The table we put together listed the maximum zone-centre phonon frequency without LO shift, volume per atom, band gap and Debye temperature of 13 crystals of space group R-3, all calculated with PBEsol in VASP 6.6.1.

| crystal | max. phonon at Γ, no LO shift (cm⁻¹) | volume per atom (Å³) | band gap (eV) | elastic Debye temperature (K) |
|---|---|---|---|---|
| LiAsCl6 | 318 | 22.1 | 1.2 | 206.21 |
| MgTiSe3 | 300 | 21.7 | 0.2 | 286.65 |
| MgTiS3 | 355 | 18.7 | 0.8 | 426.10 |
| La2O3 | 539 | 18.4 | 3.6 | 351.64 |
| CsSbF6 | 631 | 18.3 | 5.2 | 156.84 |
| CdPdF6 | 581 | 13.6 | 1.8 | 251.03 |
| SrSnB2O6 | 1221 | 11.9 | 3.8 | 485.04 |
| Y2ScAlO6 | 714 | 11.2 | 4.4 | 585.59 |
| Mg6WTeO12 | 832 | 11.0 | 3.3 | 557.50 |
| TeSeO6 | 741 | 10.6 | 1.0 | 649.15 |
| AlInO3 | 667 | 10.6 | 2.6 | 592.44 |
| MgTiO3 | 702 | 10.2 | 3.6 | 733.51 |
| Li2TaAsO6 | 870 | 9.6 | 2.8 | 663.44 |

As a tendency rather than a strict rule, the crystals with the larger volumes per atom had the lower Debye temperatures. An exception we marked was MgTiSe3. Its volume per atom of 21.7 Å³ was larger than the 18.3 Å³ of CsSbF6, but its Debye temperature of 286.65 K came out higher than the 156.84 K of CsSbF6. Going down the group in the series MgTiO3 733.51 K, MgTiS3 426.10 K, MgTiSe3 286.65 K, the Debye temperature fell at every step. We grouped together the 8 crystals that contain oxygen. Their Debye temperature averaged 577.29 K, while the other crystals averaged 265.37 K. Of all the crystals, MgTiO3 had the highest Debye temperature, 733.51 K, and CsSbF6 had the lowest Debye temperature, 156.84 K.